**Results for crystals with the wurtzite structure that contain nitrogen: lattice parameter a, minimum optical phonon frequency and Poisson's ratio**

The table below lists the lattice parameter a, minimum optical phonon frequency and Poisson's ratio of 8 crystals with the wurtzite structure that contain nitrogen, which I calculated with PBEsol in the unnamed plane-wave code.

```
crystal,a (Å),min. optical phonon at Γ (cm⁻¹),Poisson's ratio
AcN,4.24,60,0.4046
LaN,4.12,89,0.3990
WN,2.89,85,0.3917
TaN,3.12,80,0.3772
InN,3.54,84,0.3246
GaN,3.18,136,0.2612
AlN,3.11,235,0.2523
BN,2.54,469,0.1226
```

At one end of the range in Poisson's ratio stands AcN with 0.4046, at the other BN with 0.1226. If I compare two crystals from the table, the one with the higher minimum optical phonon frequency more often than not has the lower Poisson's ratio. Compare LaN and TaN. The minimum optical phonon frequency is 89 cm⁻¹ for LaN and 80 cm⁻¹ for TaN, the Poisson's ratio 0.3990 and 0.3772. Here the crystal with the higher minimum optical phonon frequency has the higher Poisson's ratio, contrary to the trend.